### Band gaps across a set of crystals of four elements

In the following table, 10 crystals of four elements are compared by their band gaps. These values come from calculations with LDA in GPAW. A separate method, PBE, was used to relax the crystal structures before these calculations were made. Unlike the other columns, the mean atomic mass was not calculated in the runs but simply worked out from the formula.

| crystal | structure | mean atomic mass (u) | band gap (eV) |
|---|---|---|---|
| ZnCdHgTe3 | Imm2 | 127 | 0.00 |
| CuHgH2O2 | P-4m2 | 50 | 0.00 |
| LiLaRu2O6 | P4/mmm | 44 | 0.00 |
| TiAlInCu | P4mm | 63 | 0.00 |
| Zr2Co2BiSb | P-4m2 | 105 | 1.00 |
| Mg6Te3Se2S | P-62m | 60 | 1.03 |
| BaSc2TiO6 | R32 | 37 | 2.01 |
| Y4Zr3HfO14 | R-3m | 47 | 2.84 |
| LuScSi2O7 | C2 | 35 | 4.51 |
| Mg2ZrSiO6 | R3 | 26 | 4.56 |

A mean band gap of 2.32 eV is found for the 6 crystals that contain oxygen, while the other crystals have a mean of 0.51 eV. In most cases, a crystal with a higher mean atomic mass has a smaller band gap. An exception is Mg6Te3Se2S: its mean atomic mass is higher than that of LiLaRu2O6 (60 u against 44 u), yet its band gap is larger (1.03 eV against 0.00 eV). A further exception is Zr2Co2BiSb. Its mean atomic mass is higher than that of CuHgH2O2 (105 u compared with 50 u), yet its band gap (1.00 eV) is larger than that of CuHgH2O2 (0.00 eV).